# Crystals with the rock-salt structure that contain germanium: elastic constant C44, shear modulus, elastic constant C11 and volume per atom

Calculations with MACE-MPA-0 in MACE gave elastic constant C44, shear modulus, elastic constant C11 and volume per atom for 6 crystals with the rock-salt structure that contain germanium. The results are listed below.

| crystal | C44 (GPa) | shear modulus (GPa) | C11 (GPa) | volume per atom (Å³) |
|---|---|---|---|---|
| GeS | 20 | 32.21 | 156 | 20.3 |
| GeTe | 18 | 32.26 | 143 | 27.1 |
| TiGe | 18 | 45.39 | 305 | 17.0 |
| GeSe | 18 | 33.24 | 159 | 22.7 |
| GeC | 125 | 98.15 | 260 | 11.0 |
| GeO | 24 | 37.46 | 276 | 13.7 |

The shear modulus is highest for GeC (98.15 GPa) and lowest for GeS (32.21 GPa). A higher shear modulus mostly goes with a higher elastic constant C11.

Compare GeTe and GeS. For GeTe, the shear modulus is 32.26 GPa, for GeS it is 32.21 GPa. So the shear modulus of GeTe is higher. But the elastic constant C11 of GeTe, 143 GPa, is lower than that of GeS, 156 GPa. Series with one element moving down a group: GeO 37.46 GPa, GeS 32.21 GPa, GeSe 33.24 GPa, GeTe 32.26 GPa. The shear modulus does not change in one direction throughout.